### Crystals of space group Pmm2 and their calculated minimum direct gaps

This brief covers 12 crystals of space group Pmm2. Their minimum direct gaps, as listed in the table, were calculated with PBE in SIESTA 5.4.2. The crystal structures had been relaxed beforehand with PBEsol. The mean atomic mass requires no calculation beyond the formula and is given for reference.

```
crystal,minimum direct gap (eV),mean atomic mass (u)
Ba2NbBiO6,2.24,67.3
Ta2O5,2.64,63.1
ZrHf3O8,4.49,62.9
SrZr2PbO6,3.59,57.3
Sr2ZrHfO6,3.81,54.1
ZrHfGe2O6,1.89,51.1
Ca2NbBiO6,1.92,47.8
Zr2HfGeO8,1.09,46.8
Sc3InN4,1.53,38.2
YSc3AlInN6,0.78,37.5
ZrTi2SnO8,2.37,36.1
Sc2AlInN4,1.47,36.0
```

The table shows a tendency for mean atomic mass and minimum direct gap to increase together: where the mean atomic mass is higher, the minimum direct gap is mostly larger. The tendency does not hold for Ba2NbBiO6 and Sr2ZrHfO6. Although Ba2NbBiO6 has a higher mean atomic mass (67.3 u, against 54.1 u for Sr2ZrHfO6), its minimum direct gap of 2.24 eV is smaller than the 3.81 eV of Sr2ZrHfO6. ZrHfGe2O6 and ZrTi2SnO8 also do not follow the trend. The mean atomic mass is higher for ZrHfGe2O6 (51.1 u) than for ZrTi2SnO8 (36.1 u), while the minimum direct gap of ZrHfGe2O6 (1.89 eV) is smaller than that of ZrTi2SnO8 (2.37 eV). The minimum direct gap ranges from 0.78 eV for YSc3AlInN6 to 4.49 eV for ZrHf3O8. The 3 crystals that contain indium have a mean minimum direct gap of 1.26 eV, compared with 2.67 eV for the rest. A close agreement in mean atomic mass between Ta2O5 (63.1 u) and ZrHf3O8 (62.9 u) is not reflected in their minimum direct gap, which is 2.64 eV for Ta2O5 and 4.49 eV for ZrHf3O8.